This section reports calculated ionisation energy and minimum direct gap for 9 films that contain arsenic. All values come from LAK calculations carried out in VASP. Note on method: the structures were relaxed with r2SCAN ahead of, and independently of, the calculations reported here.

\begin{tabular}{lrrrr}
\hline
crystal & crystal structure & film & ionisation energy (eV) & minimum direct gap (eV) \\
\hline
YAsO4(001) & I4\_1/a & 11.1 Å & 7.758 & 4.739 \\
AlAs(10-10) & wurtzite & 3.5 Å & 5.869 & 2.982 \\
BAs(110) & zinc blende & 8.4 Å & 5.488 & 1.690 \\
GaAs(110) & zinc blende & 6.0 Å & 5.293 & 1.276 \\
InAs(110) & zinc blende & 8.6 Å & 5.205 & 1.316 \\
GaIn4As5(11-20) & R3m & 6.4 Å & 5.202 & 1.102 \\
In3SbAsP(100) & Imm2 & 10.9 Å & 4.881 & 0.932 \\
AlGa2Sb2As(100) & Imm2 & 8.6 Å & 4.854 & 0.889 \\
MgBe2As2(11-20) & P-3m1 & 15.1 Å & 4.568 & 1.092 \\
\hline
\end{tabular}

Of the crystals listed, YAsO4(001) has the highest ionisation energy, at 7.758 eV, and MgBe2As2(11-20) the lowest ionisation energy, at 4.568 eV. There is a general tendency for the minimum direct gap to be larger where the ionisation energy is higher, although the pattern is not strict. One departure from the trend involves GaAs(110) and InAs(110). The ionisation energy is 5.293 eV for GaAs(110) and 5.205 eV for InAs(110), whereas the minimum direct gap is 1.276 eV and 1.316 eV respectively, so the minimum direct gap of GaAs(110) is smaller despite its higher ionisation energy.